Crystals that contain oxygen and their minimum direct gaps

We calculated the minimum direct gaps of 13 crystals that contain oxygen with HSEsol, using VASP 6.6.1, and collected the results in the table. All structures had first been relaxed with a separate method, PBE. Mean atomic masses were taken from the formulas, not from the calculations.

\begin{tabular}{lrr}
\hline
crystal & mean atomic mass (u) & minimum direct gap (eV) \\
\hline
SrTiAl2O6 (Imm2) & 28.54 & 3.7 \\
Cu2O (Pn-3m) & 47.70 & 1.9 \\
ScAl2GaO6 (R3) & 26.46 & 5.9 \\
GeO2 (P3\_221) & 34.88 & 5.1 \\
SnO2 (P4\_2/mnm) & 50.24 & 2.3 \\
Al2O3 (R-3c) & 20.39 & 7.5 \\
Ge3SnO8 (C2/m) & 38.72 & 2.6 \\
MgPbO2 (P4/nmm) & 65.88 & 2.8 \\
AlBi3O6 (R3) & 74.99 & 3.5 \\
CO2 (P4\_12\_12) & 14.67 & 9.0 \\
MnCO3 (R-3c) & 22.99 & 5.5 \\
Sc2HfPbO6 (P4/mmm) & 57.16 & 1.8 \\
HfTiPb2O6 (Fm-3m) & 73.68 & 4.0 \\
\hline
\end{tabular}

The minimum direct gap ranges from 1.8 eV for Sc2HfPbO6 up to 9.0 eV for CO2. Compare the minimum direct gap and mean atomic mass columns: a larger minimum direct gap tends to go with a lower mean atomic mass. Cu2O and AlBi3O6 break the rule: AlBi3O6 has a larger minimum direct gap (3.5 eV against 1.9 eV) and still a higher mean atomic mass (74.99 u against 47.70 u). Take one more pair, HfTiPb2O6 and Ge3SnO8. The minimum direct gap is 4.0 eV for HfTiPb2O6 and 2.6 eV for Ge3SnO8, so HfTiPb2O6 has the larger minimum direct gap. Still, the mean atomic mass of HfTiPb2O6 (73.68 u) is higher than that of Ge3SnO8 (38.72 u).